Calculated band gap and ionisation energy for films that contain oxygen

The table gives band gap and ionisation energy for 10 films that contain oxygen, calculated with PBEsol in GPAW 26.7.0. Structures come from an earlier relaxation with HSE06.

| crystal | crystal structure | film | band gap (eV) | ionisation energy (eV) |
|---|---|---|---|---|
| Li2O(311) | antifluorite | 9.7 Å | 2.89 | 4.157 |
| TeO2(100) | P4_12_12 | 7.3 Å | 2.97 | 5.354 |
| HfO2(110) | P2_1/c | 10.8 Å | 3.89 | 6.032 |
| HfGeO4(101) | I4_1/a | 13.2 Å | 3.42 | 6.221 |
| YTaO4(110) | C2/c | 4.7 Å | 4.36 | 6.409 |
| ScVO4(101) | I4_1/a | 13.2 Å | 2.56 | 6.561 |
| BeO(101) | P4_2/mnm | 9.3 Å | 6.04 | 6.981 |
| ZrGe2O6(10-11) | P-31m | 12.4 Å | 3.02 | 7.127 |
| SrTa2O6(11-20) | P-31m | 10.6 Å | 4.06 | 7.621 |
| TiO2(101) | I4_1/amd | 7.0 Å | 2.75 | 7.669 |

The table shows no clear tendency connecting ionisation energy with band gap. At the ends of the ionisation energy range stand Li2O(311), with 4.157 eV, and TiO2(101), with 7.669 eV.